Calculated elastic constant C44, elastic constant C11 and transverse speed of sound for crystals of space group P3m1

The table lists 13 crystals of space group P3m1 with their elastic constant C44, elastic constant C11 and transverse speed of sound. We calculated these values with MACE-MPA-0, using MACE 0.3.16.

| crystal | C44 (GPa) | C11 (GPa) | transverse speed of sound (km/s) |
|---|---|---|---|
| MgCd2Co3O6 | 16.94 | 161.04 | 2.2 |
| ScAlO3 | 26.85 | 293.04 | 3.9 |
| In3As2P | 19.78 | 95.05 | 2.1 |
| Ge5Pb | 21.34 | 93.51 | 2.0 |
| Al3CoNiCu | 57.40 | 280.19 | 3.3 |
| FeMoSbP | 74.58 | 174.23 | 2.6 |
| MnMoAsP | 180.89 | 229.20 | 3.7 |
| Mn2BeSeS2 | 9.98 | 44.31 | 1.9 |
| Hf3Ta3Al2C4 | 112.38 | 378.62 | 3.2 |
| Co5Pt3SiGe3 | 44.38 | 272.31 | 1.7 |
| Si3Ge2Sn2C3 | 29.31 | 150.78 | 2.7 |
| ZnBeCdS3 | 21.76 | 94.55 | 2.6 |
| LaGdSO2 | 62.58 | 166.75 | 2.9 |

- A higher elastic constant C11 usually goes with a higher elastic constant C44 in this set.
- An exception appears for ScAlO3 and FeMoSbP. Their elastic constants C11 are 293.04 GPa and 174.23 GPa, so the elastic constant C11 of ScAlO3 is higher. Their elastic constants C44 are 26.85 GPa and 74.58 GPa, so the elastic constant C44 of ScAlO3 is lower.
- Averaged over the 3 crystals that contain aluminium, the elastic constant C11 is 317.28 GPa. The other crystals give a mean of 148.17 GPa.
- Hf3Ta3Al2C4 has the highest elastic constant C11 in the table, at 378.62 GPa. Mn2BeSeS2 has the lowest, at 44.31 GPa.